# Table of mean nearest-neighbour distance and density for crystals that contain gallium

For 10 crystals that contain gallium, the mean nearest-neighbour distance and density were calculated with PET-OMAD-S using UPET and are given below. Unlike the other columns, the mean atomic mass is derived directly from the formula rather than calculated.

```
crystal            mean nearest-neighbour distance (Å)  mean atomic mass (u)  density (g/cm³)
Al3GaSb4 (Pmm2)                                  2.706                  79.7             4.76
GaBr3 (R-3c)                                     2.558                  77.4             5.02
Al3Ga2Sb2As3 (Cm)                                2.496                  68.9             4.55
Al2Ga2InAs5 (R3m)                                2.471                  68.3             4.75
AlGa7As8 (Cm)                                    2.453                  69.7             5.08
AlGa6As7 (R3m)                                   2.453                  69.3             5.06
Ga5InAs4N2 (Pm)                                  2.196                  65.9             5.71
ScGaN2 (C2)                                      2.126                  35.7             5.72
Al2GaIn3N6 (P31m)                                1.963                  46.0             5.84
Al2GaBN4 (Pm)                                    1.737                  23.8             4.17
```

Values of mean nearest-neighbour distance extend from 1.737 Å, calculated for Al2GaBN4, up to 2.706 Å, calculated for Al3GaSb4. A general tendency is observed for the mean nearest-neighbour distance and the mean atomic mass to rise together. One departure is seen for Al3Ga2Sb2As3, whose mean nearest-neighbour distance of 2.496 Å is larger than the 2.453 Å of AlGa7As8, while its mean atomic mass of 68.9 u is lower than the 69.7 u of AlGa7As8.